**Density, formation energy and volume per atom in crystals of space group Pmn2_1**

The density, formation energy and volume per atom of 9 crystals of space group Pmn2_1 were calculated with PET-OMat-S in UPET and are tabulated below. Mean atomic mass is fixed by the formula and needs no calculation.

```
crystal    density (g/cm³)  mean atomic mass (u)  formation energy (eV/atom)  volume per atom (Å³)
Pd2GePb              10.60                 123.2                       −0.35                19.296
NiAuGe2               9.71                 100.2                       −0.05                17.140
NiAg2Sn               9.60                  98.3                        0.04                17.002
CoCuSn2               8.69                  90.0                        0.02                17.199
ScTaGa2               8.38                  91.3                       −0.35                18.098
TiCu2Mo               8.04                  67.7                        0.15                13.988
Y2Ru2SiGe             7.21                  80.1                       −0.77                18.450
ScNbSn2               7.01                  93.8                       −0.20                22.222
LaTiSi2               5.11                  60.7                       −0.61                19.736
```

Among these crystals the volume per atom is largest for ScNbSn2 (22.222 Å³) and smallest for TiCu2Mo (13.988 Å³). A higher formation energy tends to go with a smaller volume per atom. The tendency does not hold for ScNbSn2 and Y2Ru2SiGe: the formation energy of ScNbSn2 is higher (−0.20 eV/atom against −0.77 eV/atom), while its volume per atom is larger (22.222 Å³ against 18.450 Å³).